# Calculated gap between filled and empty levels and defect formation energy for point defects in crystals that contain lutetium

The table lists the gap between filled and empty levels and defect formation energy of 8 point defects in crystals that contain lutetium, calculated with r2SCAN in GPAW.

\begin{tabular}{lrrrr}
\hline
crystal & crystal structure & defect & gap between filled and empty levels (eV) & defect formation energy (eV) \\
\hline
LuNbO4 & P2/c & Nb vacancy, cell of 23 atoms & 0.1 & 17.579 \\
LuAl3O6 & R3 & Al vacancy (site 2 of 3), cell of 39 atoms & 0.0 & 12.353 \\
LuHS & P4/nmm & S vacancy, cell of 23 atoms & 0.0 & 4.243 \\
LuScNi2Sb2 & R3m & Lu vacancy, cell of 23 atoms & 0.0 & 4.033 \\
LuScTa2O8 & C2 & Lu interstitial, cell of 25 atoms & 0.0 & 3.476 \\
LuYTa2O8 & C2 & H interstitial, cell of 25 atoms & 0.5 & 2.252 \\
LuYCl6 & P-6 & O interstitial, cell of 25 atoms & 3.9 & 0.577 \\
LuY2ScO6 & R3 & Sc-on-Y antisite (site 1 of 2), cell of 30 atoms & 4.7 & 0.359 \\
\hline
\end{tabular}

- A higher defect formation energy usually goes with a smaller gap between filled and empty levels in this set.
- One exception is the Nb vacancy in LuNbO4 compared with the Lu vacancy in LuScNi2Sb2. Its defect formation energy is higher (17.579 eV against 4.033 eV), while its gap between filled and empty levels is larger (0.1 eV against 0.0 eV).
- The mean gap between filled and empty levels is 3.0 eV over the 3 crystals that contain yttrium and 0.0 eV over the others.

All defects are neutral, and their energies refer to atoms exchanged with the pure elements.